# Point defects in crystals that contain germanium: gap between filled and empty levels and maximum atomic spin moment

Values of gap between filled and empty levels and maximum atomic spin moment for 13 point defects in crystals that contain germanium follow. They were calculated with PBE+D3(BJ) in CP2K. All calculations used structures relaxed earlier with PBE.

| crystal | crystal structure | defect | gap between filled and empty levels (eV) | max. spin moment of an atom (μB) |
|---|---|---|---|---|
| GeO2 | P4_2/mnm | F interstitial, cell of 25 atoms | 1.2 | 0.7 |
| Ge3N4 | P6_3/m | C-doped, cell of 28 atoms | 0.8 | 0.9 |
| GeS2 | – | Ge vacancy, sheet, cell of 35 atoms | 0.5 | 0.6 |
| GeSe | – | As-doped, sheet, cell of 32 atoms | 0.5 | 0.5 |
| Si2GeN4 | P1 | Sb-doped, cell of 28 atoms | 0.4 | 0.4 |
| GeC | wurtzite | H interstitial, cell of 49 atoms | 0.3 | 0.5 |
| Si5GeN8 | Pm | N vacancy (site 1 of 8), cell of 27 atoms | 0.1 | 0.5 |
| KAgGeF6 | F-43m | In-doped, cell of 36 atoms | 0.0 | 0.2 |
| La3CuGeSe7 | P6_3 | Cu-on-Se antisite (site 1 of 3), cell of 24 atoms | 0.0 | 0.2 |
| In2Ge2O7 | C2/m | Pb-doped, cell of 33 atoms | 0.0 | 0.3 |
| GeSeS | – | S vacancy, sheet, cell of 35 atoms | 0.0 | 0.0 |
| ZnGeO3 | R-3 | 12.5% Ga | 0.0 | 0.1 |
| Si3Ge3N8 | C2 | B-doped, cell of 28 atoms | 0.0 | 0.1 |

A larger maximum atomic spin moment tends to go with a larger gap between filled and empty levels, with some exceptions. Compared with Sb-doped Si2GeN4, the N vacancy in Si5GeN8 has the larger maximum atomic spin moment (0.5 μB against 0.4 μB), yet its gap between filled and empty levels of 0.1 eV is smaller than the 0.4 eV of Sb-doped Si2GeN4. The maximum atomic spin moment ranges from 0.0 μB for the S vacancy in GeSeS to 0.9 μB for C-doped Ge3N4.